## Computed band gap and surface energy for films with (110) faces

Using r2SCAN in VASP 6.6.1, we calculated the band gap and surface energy of 9 films with (110) faces, and the results are listed below.

```
crystal,crystal structure,film,band gap (eV),surface energy (J/m²)
BN(110),zinc blende,11.5 Å,3.1,3.0
TaAlCo2(110),Heusler,6.2 Å,0.0,2.7
Hf2TiC3(110),I4/mmm,4.5 Å,0.0,1.9
Sc5NiAg4(110),P4/mmm,6.9 Å,0.0,1.2
ZnO(110),zinc blende,11.3 Å,1.5,1.2
ScS(110),rock salt,7.3 Å,0.0,1.1
CdAg(110),CsCl type,9.4 Å,0.0,0.8
LaTe(110),rock salt,6.8 Å,0.0,0.7
SiO2(110),C222_1,4.3 Å,6.4,0.7
```

In this table, band gap and surface energy show no clear relation to each other.